Ran 8 films with (11-20) faces in VASP 6.6.1 with PBE. The table lists the resulting surface energy and band gap.

```
crystal,crystal structure,film,surface energy (J/m²),band gap (eV)
Hf3N2(11-20),R-3m,8.0 Å,2.424,0.00
ZrHf(11-20),WC type,9.6 Å,1.741,0.00
NbMoN2(11-20),P-6m2,8.9 Å,1.577,0.00
ZnSnO3(11-20),R3c,8.0 Å,1.206,0.91
NaBiSeS(11-20),R3m,6.2 Å,0.540,0.80
In5As2P3(11-20),R3m,8.6 Å,0.498,1.03
In3As2P(11-20),P3m1,4.3 Å,0.381,1.62
CsKBr2(11-20),R-3m,7.4 Å,0.182,3.52
```

Where the band gap is larger, the surface energy is mostly lower. ZnSnO3(11-20) and NaBiSeS(11-20) go against this. Band gap: 0.91 eV for ZnSnO3(11-20), 0.80 eV for NaBiSeS(11-20). Surface energy: 1.206 J/m² for ZnSnO3(11-20), 0.540 J/m² for NaBiSeS(11-20). So ZnSnO3(11-20) has the larger band gap but the higher surface energy. For surface energy, Hf3N2(11-20) is at the top with 2.424 J/m² and CsKBr2(11-20) at the bottom with 0.182 J/m².